## Crystals that contain thorium compared by Poisson's ratio and elastic constant C33

For 8 crystals that contain thorium, the table gives the Poisson's ratio and elastic constant C33 as calculated with PBEsol in the unnamed code.

\begin{tabular}{lrrr}
\hline
crystal & structure & Poisson's ratio & C33 (GPa) \\
\hline
ThBi2 & P4/nmm & 0.318 & 101.7 \\
ThSb2 & P4/nmm & 0.325 & 108.3 \\
ThAs2 & P4/nmm & 0.303 & 132.2 \\
ThV2H2 & P6/mmm & 0.376 & 155.2 \\
ThSO & P4/nmm & 0.294 & 201.0 \\
ThNi2Si2 & I4/mmm & 0.290 & 248.1 \\
ThAl8Pd4 & I4/mmm & 0.267 & 249.6 \\
ThRu2Si2 & I4/mmm & 0.281 & 272.6 \\
\hline
\end{tabular}

Where the Poisson's ratio is higher, the elastic constant C33 tends to be lower. ThV2H2 and ThBi2 break the tendency. The Poisson's ratio is higher for ThV2H2 (0.376, against 0.318), while the elastic constant C33 is higher for ThV2H2 (155.2 GPa, against 101.7 GPa).